The table covers 6 crystals that contain lithium. Its columns give the product of resistivity and mean free path, Drude plasma energy and longitudinal speed of sound, as calculated with PBE in VASP.

| crystal | structure | resistivity × mean free path (×10⁻¹⁶ Ω m²) | Drude plasma energy (eV) | longitudinal speed of sound (km/s) |
|---|---|---|---|---|
| LiGa2 | fluorite | 7.3 | 9.1 | 3.15 |
| LiMgSn | half-Heusler | 11.1 | 6.2 | 3.69 |
| LiIn2Rh | Heusler | 9.6 | 6.8 | 4.15 |
| Li5Zn | P-62m | 11.1 | 5.8 | 4.45 |
| LiMg2Zn | Heusler | 12.1 | 6.8 | 5.45 |
| LiNi3C | Pm-3m | 11.7 | 3.1 | 6.13 |

The longitudinal speed of sound ranges from 3.15 km/s for LiGa2 to 6.13 km/s for LiNi3C. Most crystals with a higher longitudinal speed of sound also show a larger product of resistivity and mean free path. Compare LiIn2Rh and LiMgSn. The longitudinal speed of sound is 4.15 km/s for LiIn2Rh and 3.69 km/s for LiMgSn. The product of resistivity and mean free path is 9.6 ×10⁻¹⁶ Ω m² for LiIn2Rh and 11.1 ×10⁻¹⁶ Ω m² for LiMgSn. So LiIn2Rh has the higher longitudinal speed of sound but the smaller product of resistivity and mean free path.